# Silicon vacancies: maximum shift of a host atom, defect formation energy, density of states near the Fermi level and outward shift of the neighbours

This table holds calculated values of the maximum shift of a host atom, defect formation energy, density of states near the Fermi level and outward shift of the neighbours for 11 silicon vacancies. The calculations were done in the unnamed plane-wave code at the r2SCAN level.

```
crystal	crystal structure	defect	max. shift of a host atom (Å)	defect formation energy (eV)	DOS within 0.4 eV of the Fermi level (states/eV per atom)	mean outward shift of neighbours (Å)
Si3GeSn2C4	P3m1	Si vacancy (next to 4 C), cell of 39 atoms	0.3	4.4	0.125	0.27
Si3C	Imm2	Si vacancy (site 2 of 3), cell of 39 atoms	0.4	1.6	0.127	0.29
SiGe5Sn2	R3m	Si vacancy, cell of 31 atoms	1.9	1.8	0.183	-0.47
NiPtSi2	Pm	Si vacancy (next to 2 Ni, 4 Pt and 4 Si), cell of 23 atoms	0.2	0.6	0.206	-0.03
Si4Sn3C3	R3m	Si vacancy (next to 3 Si), cell of 29 atoms	0.7	1.3	0.212	-0.47
CaSi2	R-3m	Si vacancy (site 2 of 2), cell of 23 atoms	0.1	2.5	0.228	0.07
Ni2Pd2Si3Ge	Pm	Si vacancy (site 3 of 3), cell of 31 atoms	0.2	1.0	0.258	0.02
NiPdSi2	Pmn2_1	Si vacancy (site 2 of 2), cell of 31 atoms	0.2	0.8	0.261	-0.01
Co3Ni2Si10	R-3m	Si vacancy (site 3 of 5), cell of 44 atoms	0.0	1.6	0.273	-0.02
TaW2Si6	C2/m	Si vacancy (next to 5 Si, 3 Ta and 2 W), cell of 26 atoms	0.1	2.9	0.317	0.01
Ti8Si7Ge	Pmmm	Si vacancy (site 2 of 5), cell of 31 atoms	0.2	1.8	0.614	-0.03
```

Crystals with a higher density of states near the Fermi level mostly have a smaller maximum shift of a host atom, although this is a tendency rather than a strict rule. Not every pair follows this. Although the Si vacancy in Ti8Si7Ge has a higher density of states near the Fermi level than the Si vacancy in CaSi2 (0.614 states/eV per atom against 0.228 states/eV per atom), its maximum shift of a host atom is larger (0.2 Å against 0.1 Å). The mean maximum shift of a host atom is 1.0 Å among the 3 crystals that contain tin and 0.2 Å among the rest.

The defects are neutral, and their energies refer to atoms exchanged with the pure elements.